# Crystals that contain aluminium: band gap and mean nearest-neighbour distance

Calculations with RPBE+D4, performed in the unnamed plane-wave code, yield the band gap and mean nearest-neighbour distance of the 6 crystals that contain aluminium listed below. The mean atomic mass given in the table is not a result of the calculations but follows directly from the chemical formula.

| crystal | structure | band gap (eV) | mean nearest-neighbour distance (Å) | mean atomic mass (u) |
|---|---|---|---|---|
| AlN | wurtzite | 4.366 | 1.8800 | 20.5 |
| AlN | zinc blende | 3.367 | 1.8834 | 20.5 |
| AlP | zinc blende | 1.617 | 2.3478 | 29.0 |
| AlAs | zinc blende | 1.492 | 2.4393 | 51.0 |
| AlSb | zinc blende | 1.268 | 2.6500 | 74.4 |
| Ga3AlAs4 | P-43m | 1.086 | 2.4332 | 67.0 |

The largest band gap in the table belongs to AlN (wurtzite), with 4.366 eV, and the smallest to Ga3AlAs4, with 1.086 eV. Crystals with a larger band gap tend to have a lower mean atomic mass. An exception is AlSb compared with Ga3AlAs4. Although AlSb has the larger band gap, 1.268 eV against 1.086 eV, its mean atomic mass of 74.4 u is higher than the 67.0 u of Ga3AlAs4.